For 7 lead-doped crystals that contain oxygen, the table reports the substitution energy, maximum atomic spin moment and maximum gap near the Fermi level as calculated with HSE06 in the unnamed code.

<table>
<tr><th>crystal</th><th>crystal structure</th><th>defect</th><th>substitution energy (eV)</th><th>max. spin moment of an atom (μB)</th><th>max. gap near the Fermi level (eV)</th></tr>
<tr><td>Y2O3</td><td>Ia-3</td><td>Pb-doped, cell of 40 atoms</td><td>8.0</td><td>0.22</td><td>2.9</td></tr>
<tr><td>GeNi2O4</td><td>spinel</td><td>Pb-doped, cell of 28 atoms</td><td>3.5</td><td>1.73</td><td>2.2</td></tr>
<tr><td>In2Si2O7</td><td>C2/m</td><td>Pb-doped, cell of 33 atoms</td><td>2.7</td><td>0.23</td><td>2.2</td></tr>
<tr><td>Sc6TeO12</td><td>R-3</td><td>Pb-doped, cell of 38 atoms</td><td>8.7</td><td>0.22</td><td>2.1</td></tr>
<tr><td>CaAl2O4</td><td>P2_1/m</td><td>Pb-doped, cell of 28 atoms</td><td>8.5</td><td>0.21</td><td>2.1</td></tr>
<tr><td>SrSc2O4</td><td>Cmcm</td><td>Pb-doped, cell of 42 atoms</td><td>8.2</td><td>0.19</td><td>1.7</td></tr>
<tr><td>TaNO</td><td>C2/m</td><td>Pb-doped, cell of 48 atoms</td><td>8.9</td><td>0.65</td><td>1.6</td></tr>
</table>

No crystal here exceeds Pb-doped TaNO in substitution energy (8.9 eV), and none falls below Pb-doped In2Si2O7 (2.7 eV). As a rule, the substitution energy is lower where the maximum gap near the Fermi level is larger, with some exceptions. Compared with Pb-doped In2Si2O7, Pb-doped Y2O3 has a larger maximum gap near the Fermi level (2.9 eV against 2.2 eV) and still a substitution energy that is higher (8.0 eV against 2.7 eV).